## Calculated gap between filled and empty levels and outward shift of the neighbours of point defects in crystals that contain oxygen

The table lists the calculated gap between filled and empty levels and outward shift of the neighbours of 8 point defects in crystals that contain oxygen, obtained with PBE in the unnamed plane-wave code.

| crystal | crystal structure | defect | gap between filled and empty levels (eV) | mean outward shift of neighbours (Å) |
|---|---|---|---|---|
| Y2Si2O7 | C2/m | O vacancy (site 2 of 3), cell of 32 atoms | 4.168 | −0.297 |
| AlCuO2 | P6_3/mmc | O vacancy, −2.4% biaxial strain in the (0001) plane, cell of 31 atoms | 1.679 | −0.102 |
| Al2GaInO6 | R3 | Ga vacancy, cell of 39 atoms | 0.000 | 0.182 |
| ScNbPb2O6 | Amm2 | O vacancy (next to 2 Sc), cell of 29 atoms | 1.078 | 0.149 |
| TiSn3O8 | C222 | Ti-on-Sn antisite (site 1 of 2), cell of 36 atoms | 2.422 | −0.081 |
| ZrHf2Si4SnO16 | Immm | Si vacancy (site 2 of 2), cell of 23 atoms | 0.017 | 0.303 |
| SiO2 | C2 | O vacancy (site 8 of 8), cell of 23 atoms | 4.629 | −0.153 |
| MgGa2O4 | Imma | O vacancy (next to 3 Ga and 1 Mg), cell of 27 atoms | 1.377 | −0.020 |

Crystals with a larger outward shift of the neighbours generally have a smaller gap between filled and empty levels. The tendency does not hold for the Ti-on-Sn antisite in TiSn3O8 and the O vacancy in AlCuO2: the outward shift of the neighbours of the Ti-on-Sn antisite in TiSn3O8 is larger (−0.081 Å against −0.102 Å), while its gap between filled and empty levels is larger (2.422 eV against 1.679 eV). The largest outward shift of the neighbours, 0.303 Å, belongs to the Si vacancy in ZrHf2Si4SnO16, the smallest, −0.297 Å, to the O vacancy in Y2Si2O7.